This memo covers 8 arsenic-doped crystals that contain germanium. Their maximum gap near the Fermi level and substitution energy were calculated with CP2K using PBE, and the results are tabulated below.

```
crystal,crystal structure,defect,max. gap near the Fermi level (eV),substitution energy (eV)
Si2Ge,P3m1,"As-doped, cell of 24 atoms",0.203,0.41
Si7Ge,P-43m,"As-doped, cell of 32 atoms",0.262,0.40
SiGe,P2_1/m,"As-doped, −1.2% biaxial strain in the (001) plane, cell of 32 atoms",0.310,0.55
Si3Ge,P3m1,"As-doped, −1.5% biaxial strain in the (0001) plane, cell of 36 atoms",0.311,0.57
GeBi2Te4,–,"As-doped, sheet, cell of 28 atoms",0.591,0.75
Si5Ge3,P-43m,"As-doped, cell of 64 atoms",0.669,0.61
Ge4Se3S,–,"As-doped, sheet, cell of 32 atoms",0.947,1.45
GeC,zinc blende,"As-doped, cell of 32 atoms",1.082,2.31
```

A higher substitution energy tends to go with a larger maximum gap near the Fermi level, although not in every case. As-doped Si2Ge and As-doped Si7Ge are an exception: the substitution energy of As-doped Si2Ge is higher (0.41 eV against 0.40 eV), but its maximum gap near the Fermi level of 0.203 eV is smaller than that of As-doped Si7Ge (0.262 eV).

The 5 crystals that contain silicon have a mean substitution energy of 0.51 eV, against 1.50 eV for the remainder. The substitution energy ranges from 0.40 eV for As-doped Si7Ge to 2.31 eV for As-doped GeC. All defects are taken as neutral. Energies refer to exchange of atoms with the pure elements.